**Gap between filled and empty levels and maximum atomic spin moment of point defects in crystals that contain germanium**

Here we collect 12 point defects in crystals that contain germanium. For each, the gap between filled and empty levels and maximum atomic spin moment were calculated with HSE06, using the unnamed plane-wave code. The crystal structures were not relaxed with the same method. That step had already been done with r2SCAN.

\begin{tabular}{lrrrr}
\hline
crystal & crystal structure & defect & gap between filled and empty levels (eV) & max. spin moment of an atom (μB) \\
\hline
Hf3Ge3N8 & Imm2 & C-doped, cell of 28 atoms & 1.2 & 0.400 \\
CaTiGeO5 & C2/c & V-doped, cell of 32 atoms & 3.3 & 0.846 \\
Si3GeO8 & C2 & Ga-doped, cell of 48 atoms & 0.4 & 0.231 \\
Ge2SnN4 & P2\_1/m & Ge vacancy (site 1 of 2), cell of 27 atoms & 1.4 & 0.681 \\
GeO2 & Pbcn & V-doped, cell of 24 atoms & 2.8 & 0.852 \\
Ge3N4 & P6\_3/m & 5.56\% Ag & 0.8 & 0.657 \\
GeSn3O8 & C2/m & V-doped, cell of 48 atoms & 3.1 & 0.823 \\
InAgGeSe4 & I-4 & In vacancy, cell of 34 atoms & 1.0 & 0.286 \\
MgAg2GeTe4 & I-42m & Mg-on-Ge antisite, cell of 32 atoms & 0.0 & 0.145 \\
GeTe & R3m & V-doped, cell of 32 atoms & 0.9 & 2.789 \\
ZnGeN2 & Pna2\_1 & Au-doped, cell of 32 atoms & 1.0 & 0.357 \\
Cu2GeO4 & I4\_1/amd & Ag-doped, cell of 28 atoms & 2.3 & 0.762 \\
\hline
\end{tabular}

Crystals with a larger maximum atomic spin moment mostly have a larger gap between filled and empty levels as well, although this is a tendency rather than a strict rule. Compare V-doped GeTe with the Ge vacancy in Ge2SnN4. Although the maximum atomic spin moment of V-doped GeTe (2.789 μB) is larger than that of the Ge vacancy in Ge2SnN4 (0.681 μB), the gap between filled and empty levels of V-doped GeTe (0.9 eV) is smaller than that of the Ge vacancy in Ge2SnN4 (1.4 eV). V-doped GeTe has the largest maximum atomic spin moment of the table, 2.789 μB. At the other end is the Mg-on-Ge antisite in MgAg2GeTe4, with 0.145 μB.